Values for minimum direct gap and volume per atom of 8 crystals of three elements come from PBE+D3(BJ) calculations run in the unnamed code.

| crystal | minimum direct gap (eV) | volume per atom (Å³) |
|---|---|---|
| MgBe3O4 (I-42m) | 5.9 | 7.935 |
| ZnSnO2 (Imma) | 1.7 | 16.836 |
| W4Se5S3 (Cm) | 1.3 | 18.969 |
| Zr3HfS8 (P-3m1) | 0.8 | 21.779 |
| PdPtCl4 (Pc) | 1.1 | 22.802 |
| GeSn2Se6 (P-31m) | 0.5 | 24.648 |
| GeAsSe (Pnna) | 1.3 | 24.998 |
| Ga2TeSe (P6_3mc) | 0.4 | 27.283 |

- The largest minimum direct gap belongs to MgBe3O4 (5.9 eV) and the smallest to Ga2TeSe (0.4 eV).
- Crystals with a larger minimum direct gap mostly have a smaller volume per atom.
- One exception is GeAsSe. Its minimum direct gap is larger than that of Zr3HfS8 (1.3 eV vs 0.8 eV), but its volume per atom is larger (24.998 Å³ vs 21.779 Å³).
- The minimum direct gap averages 0.9 eV over the 4 crystals that contain selenium and 2.4 eV over the rest.